# Calculated density, volume per atom and formation energy of crystals of space group R-3m

For 8 crystals of space group R-3m, the density, volume per atom and formation energy listed here were calculated with MACE-MPA-0, using MACE.

\begin{tabular}{lrrr}
\hline
crystal & density (g/cm³) & volume per atom (Å³) & formation energy (eV/atom) \\
\hline
ScAuS2 & 5.52 & 23.020 & -1.22 \\
SrPbTe2 & 6.18 & 36.958 & -1.08 \\
RbKCd2O3 & 3.11 & 30.346 & -0.89 \\
Hf2V2WC5 & 11.01 & 10.595 & -0.52 \\
Eu2Al3Ga & 5.78 & 21.757 & -0.45 \\
Nb2CoNiSi2 & 6.53 & 15.247 & -0.14 \\
Zn4CdNiAu2 & 10.98 & 15.619 & -0.13 \\
Ni3Pt & 12.38 & 12.448 & 0.03 \\
\hline
\end{tabular}

The formation energy ranges from -1.22 eV/atom for ScAuS2 to 0.03 eV/atom for Ni3Pt. A higher density is, for the most part, accompanied by a higher formation energy. For Hf2V2WC5, the density of 11.01 g/cm³ exceeds the 6.53 g/cm³ of Nb2CoNiSi2, yet its formation energy is lower, -0.52 eV/atom against -0.14 eV/atom, contrary to the trend. On average, the formation energy is -0.08 eV/atom for the 3 crystals that contain nickel, against -0.83 eV/atom for the rest.